# Calculated lattice parameter a, formation energy and minimum direct gap of crystals of space group R3

We calculated the lattice parameter a, formation energy and minimum direct gap of 6 crystals of space group R3 with PW91, using SIESTA 5.4.2, and collected the results in the table below. Unlike the other columns, the mean atomic mass needs no calculation. The formula gives it.

<table>
<tr><th>crystal</th><th>a (Å)</th><th>formation energy (eV/atom)</th><th>minimum direct gap (eV)</th><th>mean atomic mass (u)</th></tr>
<tr><td>Li2TiWO6</td><td>5.1299</td><td>-2.56</td><td>3.569</td><td>34.16</td></tr>
<tr><td>Li2TaNbO6</td><td>5.2084</td><td>-2.76</td><td>3.389</td><td>38.37</td></tr>
<tr><td>Na2TaNbO6</td><td>5.5537</td><td>-2.70</td><td>2.469</td><td>41.58</td></tr>
<tr><td>TaNbAg2O6</td><td>5.5814</td><td>-2.03</td><td>1.942</td><td>58.56</td></tr>
<tr><td>ScAlBi2O6</td><td>5.6126</td><td>-2.28</td><td>2.825</td><td>58.59</td></tr>
<tr><td>LaAlBi2O6</td><td>5.9041</td><td>-2.13</td><td>2.751</td><td>67.98</td></tr>
</table>

Here the lattice parameter a and the mean atomic mass put the crystals in the same order, entry for entry. Compare Na2TaNbO6 and TaNbAg2O6. Their lattice parameter a is nearly equal, 5.5537 Å and 5.5814 Å, while their mean atomic mass clearly differs, 41.58 u and 58.56 u.